Calculations with UPET 0.3.1 at the PET-OMat-S level have now been completed for 6 crystals of the Cu3Au type, and the table gives their lattice parameter a, formation energy and Debye temperature.

| crystal | a (Å) | formation energy (eV/atom) | elastic Debye temperature (K) |
|---|---|---|---|
| PrTl3 | 4.87 | -0.35 | 123 |
| GdTl3 | 4.82 | -0.29 | 151 |
| Cu3Pt | 3.72 | -0.15 | 320 |
| Mg3Ni | 4.13 | 0.01 | 375 |
| Ni3Cu | 3.53 | 0.04 | 442 |
| TaCd3 | 4.30 | 0.30 | 254 |

For formation energy, the range runs from -0.35 eV/atom for PrTl3 up to 0.30 eV/atom for TaCd3. As a rule, a higher formation energy goes along with a higher Debye temperature in this table. The trend does not hold for TaCd3 and Mg3Ni. Although TaCd3 has the higher formation energy (0.30 eV/atom against 0.01 eV/atom), its Debye temperature is lower: 254 K against 375 K.